### Calculated formation energy and density of states near the Fermi level across crystals that contain zirconium

Calculations with r2SCAN in GPAW supply the formation energy and density of states near the Fermi level of 18 crystals that contain zirconium, which the following table sets side by side. We take the mean atomic mass straight from each formula rather than from the calculations.

```
crystal           mean atomic mass (u)  formation energy (eV/atom)  DOS within 0.2 eV of the Fermi level (states/eV per atom)
Zr6GeBi2 (P-62m)                   115                      -0.602                                                       0.43
SrZrPI (R3m)                        84                      -1.262                                                       0.38
ZrTa2C3 (I4/mmm)                    82                      -0.848                                                       0.29
ZrTa2C3 (Immm)                      82                      -0.872                                                       0.28
ZrWC2 (P-6m2)                       75                      -0.501                                                       0.15
Zr2HfVN4 (Pmm2)                     58                      -1.754                                                       0.26
Zr2HfSiN4 (Pmm2)                    56                      -1.283                                                       0.21
Zr4CN3 (Cmmm)                       52                      -1.773                                                       0.29
Zr2CN (R-3m)                        52                      -1.569                                                       0.24
ZrNiSi2 (Pmc2_1)                    52                      -0.402                                                       0.54
ZrTiN (Pmn2_1)                      51                      -1.363                                                       0.46
ZrTiNb2N4 (P4mm)                    48                      -1.509                                                       0.42
ZrTiMoSi6 (P2)                      45                      -0.469                                                       0.25
Zr2NbSiC4 (P3m1)                    44                      -0.181                                                       0.37
ZrAl3 (I4/mmm)                      43                      -0.535                                                       0.25
ZrTi2MoC4 (P2/m)                    41                      -0.766                                                       0.37
ZrTiCN (R3m)                        41                      -1.484                                                       0.30
ZrSiS4 (R-3m)                       41                      -0.619                                                       0.46
```

Knowing the density of states near the Fermi level of a crystal here tells us little about its formation energy. Between Zr4CN3, at -1.773 eV/atom, and Zr2NbSiC4, at -0.181 eV/atom, lie the formation energies of all the other crystals.